For 17 films with (11-20) faces that contain sulfur I calculated the mean nearest-neighbour distance, ionisation energy, minimum direct gap and surface energy with PBEsol, running the calculations in Quantum ESPRESSO. The table lists the results.

```
crystal            crystal structure   film  mean nearest-neighbour distance (Å)  ionisation energy (eV)  minimum direct gap (eV)  surface energy (J/m²)
CdHg2S3(11-20)                  P3m1  8.3 Å                               2.4712                    5.67                     0.95                    0.3
CaPbS2(11-20)                   R-3m  8.1 Å                               2.7163                    4.47                     1.89                    0.6
Pb5Te2S3(11-20)                 R-3m  8.6 Å                               2.8210                    4.64                     1.14                    0.3
Pb4SeS3(11-20)                  R-3m  8.4 Å                               2.7401                    4.64                     1.27                    0.4
Sc2SeSO(11-20)                P6_3mc  7.1 Å                               2.2418                    5.06                     1.90                    0.7
ZnS(11-20)                       R3m  5.7 Å                               2.2624                    6.14                     2.65                    0.5
Zn2BeS3(11-20)                  P3m1  5.5 Å                               2.1542                    6.20                     2.56                    0.6
CdHgS2(11-20)                   P3m1  4.2 Å                               2.4385                    5.87                     1.85                    0.3
Zn3Cd2SeS4(11-20)                R3m  5.9 Å                               2.3450                    5.87                     1.94                    0.5
Zn2SeS(11-20)                    R3m  3.9 Å                               2.2768                    5.94                     2.64                    0.4
Mg2SeS(11-20)                   R-3m  9.4 Å                               2.5461                    4.89                     1.07                    0.9
Hg2SeS(11-20)                   P3m1  8.5 Å                               2.5052                    5.55                     0.82                    0.2
Zn3Cd2S5(11-20)                  R3m  7.8 Å                               2.3146                    6.13                     2.17                    0.4
Zn5Se2S3(11-20)                  R3m  5.8 Å                               2.3025                    6.00                     2.44                    0.5
GaCuSO(11-20)                   P3m1  3.5 Å                               2.0039                    5.49                     1.78                    0.0
Ba2SO(11-20)                    R-3m  6.2 Å                               2.6960                    3.61                     1.71                    0.7
Pb2SeS(11-20)                   R-3m  4.2 Å                               2.7244                    4.82                     1.83                    0.3
```

I find the largest minimum direct gap for ZnS(11-20) (2.65 eV) and the smallest minimum direct gap for Hg2SeS(11-20) (0.82 eV). As a rule, the minimum direct gap is larger where the ionisation energy is higher, though not in every case. Compare CdHg2S3(11-20) with CaPbS2(11-20). With 5.67 eV against 4.47 eV, CdHg2S3(11-20) has a higher ionisation energy, yet its minimum direct gap of 0.95 eV is smaller than the 1.89 eV of CaPbS2(11-20). The ionisation energy hardly differs between Hg2SeS(11-20) and GaCuSO(11-20), at 5.55 eV and 5.49 eV, yet the minimum direct gap is 0.82 eV for Hg2SeS(11-20) and 1.78 eV for GaCuSO(11-20).